Here are 13 crystals of space group P6/mmm with their volume per atom and product of resistivity and mean free path. The values were calculated with PBEsol, using the unnamed plane-wave code.

| crystal | volume per atom (Å³) | resistivity × mean free path (×10⁻¹⁶ Ω m²) |
|---|---|---|
| NbC2 | 8.756 | 4.245 |
| TaP2 | 14.298 | 5.358 |
| NbP2 | 14.363 | 5.639 |
| YC2 | 9.655 | 6.354 |
| ScP2 | 16.139 | 7.659 |
| YPt5 | 17.727 | 9.530 |
| In2Ni3Au | 16.332 | 9.884 |
| Al2Mo | 14.852 | 10.087 |
| Ni3Sn2Sb | 16.867 | 10.283 |
| SrB2 | 13.499 | 11.596 |
| Li5Y | 21.472 | 12.772 |
| SrGa2 | 25.007 | 19.674 |
| KAu2 | 27.444 | 24.213 |

There is a tendency for a larger volume per atom to go with a larger product of resistivity and mean free path. It is a tendency, not a strict rule. The tendency does not hold for ScP2 and SrB2. Although ScP2 has a larger volume per atom (16.139 Å³ against 13.499 Å³), its product of resistivity and mean free path (7.659 ×10⁻¹⁶ Ω m²) is smaller than that of SrB2 (11.596 ×10⁻¹⁶ Ω m²). A further case is TaP2 compared with YC2. Its volume per atom is larger, 14.298 Å³ rather than 9.655 Å³, while its product of resistivity and mean free path is smaller, 5.358 ×10⁻¹⁶ Ω m² rather than 6.354 ×10⁻¹⁶ Ω m².